The lattice parameter a, elastic constant C12 and basal-plane phonon-limited resistivity at 300 K in this table belong to 6 crystals of space group I-4m2 that contain ruthenium and result from calculations with PBEsol in the unnamed plane-wave code.

| crystal | a (Å) | C12 (GPa) | basal-plane phonon-limited resistivity at 300 K (μΩ cm) |
|---|---|---|---|
| ZrPtRuSi2 | 3.936 | 153.4 | 26.30 |
| HfNiRuSi2 | 3.786 | 155.8 | 25.85 |
| HfPdRuSi2 | 3.901 | 158.1 | 28.74 |
| HfPtRuSi2 | 3.928 | 164.3 | 29.38 |
| AlCuRu2 | 3.784 | 176.1 | 58.53 |
| TiCuAgRu | 3.603 | 215.8 | 35.36 |

Of all entries, AlCuRu2 shows the highest basal-plane phonon-limited resistivity at 300 K (58.53 μΩ cm) and HfNiRuSi2 the lowest (25.85 μΩ cm). You can see a tendency for the basal-plane phonon-limited resistivity at 300 K to be higher where the elastic constant C12 is higher.

HfNiRuSi2 and ZrPtRuSi2 go against the tendency. The elastic constant C12 of HfNiRuSi2 is higher (155.8 GPa, compared with 153.4 GPa), and still its basal-plane phonon-limited resistivity at 300 K is lower: 25.85 μΩ cm compared with 26.30 μΩ cm. The 3 crystals that contain hafnium have a mean basal-plane phonon-limited resistivity at 300 K of 27.99 μΩ cm. The others average 40.06 μΩ cm.